Listed below are the minimum optical phonon frequency, Young's modulus, elastic constant C33 and elastic constant C12 of 9 crystals of four elements, as calculated with PET-OMat-S using UPET 0.3.1.

```
crystal              min. optical phonon at Γ (cm⁻¹)  Young's modulus (GPa)  C33 (GPa)  C12 (GPa)
Cs2GePbI6 (P4/mmm)                           -117.79                     20       37.1          6
ZnCd2Hg3Te6 (P3m1)                             16.84                     38       63.2         23
Zn5HgTeSe5 (P3m1)                              23.27                     58       96.9         36
MgZn4Se4S (R3m)                                34.91                     66      105.0         37
Ti3Al2Mo3C4 (P3m1)                             65.18                    284      331.0         82
MnIn2FeCu4 (R-3m)                              52.77                     68      193.1         87
Mn3Ru3AsP2 (P-6)                              110.36                    199      238.2        125
Ti3Mo3SiGe2 (P-62m)                           115.03                    193      232.8        143
TiTaNb2N4 (P4mm)                               80.85                    310      456.5        284
```

Sorting the table by elastic constant C33 gives exactly the same sequence of crystals as sorting it by Young's modulus. The mean elastic constant C33 amounts to 340.1 GPa for the 3 crystals that contain titanium and to 122.2 GPa for all other crystals in the table. The elastic constant C33 ranges from 37.1 GPa for Cs2GePbI6 to 456.5 GPa for TiTaNb2N4. In the table of phonon frequencies, negative values denote imaginary frequencies, which indicate that the structure is not stable in this form.